Calculated elastic constant C12, density and lattice parameter a of crystals of space group P3m1 that contain arsenic

Listed below are the elastic constant C12, density and lattice parameter a of 10 crystals of space group P3m1 that contain arsenic. None of the values is taken from experiment: each was calculated with MACE-MPA-0, with MACE used for the runs.

| crystal | C12 (GPa) | density (g/cm³) | a (Å) |
|---|---|---|---|
| AlTlAsP | 50 | 5.5 | 4.1689 |
| Al3Ga3As4N2 | 58 | 4.5 | 3.7254 |
| Ga3AsPN | 57 | 4.9 | 3.7294 |
| Al3In3As4N2 | 66 | 4.9 | 3.9119 |
| AlB3As2N2 | 218 | 4.3 | 3.1416 |
| Ga8Sb3As3P2 | 38 | 5.0 | 4.1378 |
| ZnGeAsP | 55 | 4.6 | 3.9581 |
| CaZn2SbAs | 33 | 5.1 | 4.3553 |
| Al8Sb3As3P2 | 51 | 3.6 | 4.1017 |
| In8Sb3As3P2 | 39 | 5.2 | 4.4496 |

The density ranges from 3.6 g/cm³ for Al8Sb3As3P2 to 5.5 g/cm³ for AlTlAsP. As a rule, though not without exceptions, the lattice parameter a is larger for those crystals whose density is higher. The trend does not hold for Ga3AsPN and Al8Sb3As3P2: although Ga3AsPN has the higher density of the two (4.9 g/cm³ against 3.6 g/cm³), its lattice parameter a of 3.7294 Å is smaller than the 4.1017 Å of Al8Sb3As3P2. For Al8Sb3As3P2 3.6 g/cm³, Ga8Sb3As3P2 5.0 g/cm³, In8Sb3As3P2 5.2 g/cm³, the density is seen to rise with each step down the group of the element that is varied.